# Mean nearest-neighbour distance, ionisation energy, surface energy and band gap for films with (100) faces, as calculated

Here we collect 18 films with (100) faces together with their mean nearest-neighbour distance, ionisation energy, surface energy and band gap. Every value was calculated with PBEsol, using VASP 6.6.1.

```json
[
  {"crystal": "CdPb3Te4(100)", "crystal structure": "C2/m", "film": "14.6 Å", "mean nearest-neighbour distance (Å)": 2.980, "ionisation energy (eV)": 4.19, "surface energy (J/m²)": 0.41, "band gap (eV)": 0.8},
  {"crystal": "Mg4HgTe5(100)", "crystal structure": "I-4", "film": "20.4 Å", "mean nearest-neighbour distance (Å)": 2.765, "ionisation energy (eV)": 5.55, "surface energy (J/m²)": 0.49, "band gap (eV)": 1.4},
  {"crystal": "Cd2Hg3Te4Se(100)", "crystal structure": "Imm2", "film": "9.1 Å", "mean nearest-neighbour distance (Å)": 2.709, "ionisation energy (eV)": 5.11, "surface energy (J/m²)": 0.21, "band gap (eV)": 0.9},
  {"crystal": "AlGa2Sb3(100)", "crystal structure": "Imm2", "film": "8.7 Å", "mean nearest-neighbour distance (Å)": 2.646, "ionisation energy (eV)": 4.65, "surface energy (J/m²)": 0.58, "band gap (eV)": 0.6},
  {"crystal": "Al3Ga2Sb5(100)", "crystal structure": "Imm2", "film": "4.4 Å", "mean nearest-neighbour distance (Å)": 2.614, "ionisation energy (eV)": 5.02, "surface energy (J/m²)": 0.52, "band gap (eV)": 1.2},
  {"crystal": "Ga3SbAs2(100)", "crystal structure": "Imm2", "film": "8.2 Å", "mean nearest-neighbour distance (Å)": 2.473, "ionisation energy (eV)": 4.81, "surface energy (J/m²)": 0.61, "band gap (eV)": 0.8},
  {"crystal": "AlInAsP(100)", "crystal structure": "Pmn2_1", "film": "10.2 Å", "mean nearest-neighbour distance (Å)": 2.417, "ionisation energy (eV)": 5.35, "surface energy (J/m²)": 0.74, "band gap (eV)": 1.0},
  {"crystal": "GaIn4P5(100)", "crystal structure": "Imm2", "film": "4.1 Å", "mean nearest-neighbour distance (Å)": 2.412, "ionisation energy (eV)": 5.43, "surface energy (J/m²)": 0.58, "band gap (eV)": 1.7},
  {"crystal": "Al3In2AsP4(100)", "crystal structure": "Imm2", "film": "6.0 Å", "mean nearest-neighbour distance (Å)": 2.398, "ionisation energy (eV)": 5.45, "surface energy (J/m²)": 0.87, "band gap (eV)": 0.5},
  {"crystal": "ZnCd2SeS2(100)", "crystal structure": "Imm2", "film": "8.1 Å", "mean nearest-neighbour distance (Å)": 2.375, "ionisation energy (eV)": 5.93, "surface energy (J/m²)": 0.40, "band gap (eV)": 1.7},
  {"crystal": "Al2InP3(100)", "crystal structure": "Imm2", "film": "7.9 Å", "mean nearest-neighbour distance (Å)": 2.370, "ionisation energy (eV)": 5.62, "surface energy (J/m²)": 0.86, "band gap (eV)": 1.4},
  {"crystal": "AlInP2(100)", "crystal structure": "Pmn2_1", "film": "4.0 Å", "mean nearest-neighbour distance (Å)": 2.348, "ionisation energy (eV)": 5.83, "surface energy (J/m²)": 0.64, "band gap (eV)": 2.0},
  {"crystal": "Hf2N2O(100)", "crystal structure": "C2/m", "film": "17.7 Å", "mean nearest-neighbour distance (Å)": 2.085, "ionisation energy (eV)": 4.87, "surface energy (J/m²)": 1.77, "band gap (eV)": 1.9},
  {"crystal": "YNbO4(100)", "crystal structure": "P2_1", "film": "10.2 Å", "mean nearest-neighbour distance (Å)": 1.987, "ionisation energy (eV)": 6.83, "surface energy (J/m²)": 1.05, "band gap (eV)": 2.7},
  {"crystal": "NbNO(100)", "crystal structure": "I4_1md", "film": "5.9 Å", "mean nearest-neighbour distance (Å)": 1.929, "ionisation energy (eV)": 6.27, "surface energy (J/m²)": 0.88, "band gap (eV)": 1.2},
  {"crystal": "Ga2InN3(100)", "crystal structure": "Cmc2_1", "film": "5.0 Å", "mean nearest-neighbour distance (Å)": 1.902, "ionisation energy (eV)": 5.98, "surface energy (J/m²)": 1.80, "band gap (eV)": 1.2},
  {"crystal": "TiSiO4(100)", "crystal structure": "Cmmm", "film": "15.6 Å", "mean nearest-neighbour distance (Å)": 1.794, "ionisation energy (eV)": 7.52, "surface energy (J/m²)": 0.86, "band gap (eV)": 0.9},
  {"crystal": "AlPO4(100)", "crystal structure": "I-4", "film": "10.1 Å", "mean nearest-neighbour distance (Å)": 1.577, "ionisation energy (eV)": 8.39, "surface energy (J/m²)": 1.11, "band gap (eV)": 3.9}
]
```

The ionisation energy ranges from 4.19 eV for CdPb3Te4(100) up to 8.39 eV for AlPO4(100). In most of the table, the mean nearest-neighbour distance falls as the ionisation energy rises, so that a higher ionisation energy tends to come with a smaller mean nearest-neighbour distance. Mg4HgTe5(100) and Hf2N2O(100) go against the tendency. Although the ionisation energy of Mg4HgTe5(100) is higher (5.55 eV versus 4.87 eV), its mean nearest-neighbour distance is larger than that of Hf2N2O(100) (2.765 Å versus 2.085 Å). A further exception is found for Cd2Hg3Te4Se(100) and Ga3SbAs2(100). The ionisation energy of Cd2Hg3Te4Se(100) is higher (5.11 eV against 4.81 eV), but its mean nearest-neighbour distance of 2.709 Å is larger than the 2.473 Å of Ga3SbAs2(100). If we take the 5 crystals that contain oxygen, their ionisation energy averages 6.78 eV. For the rest of the table the average is 5.30 eV.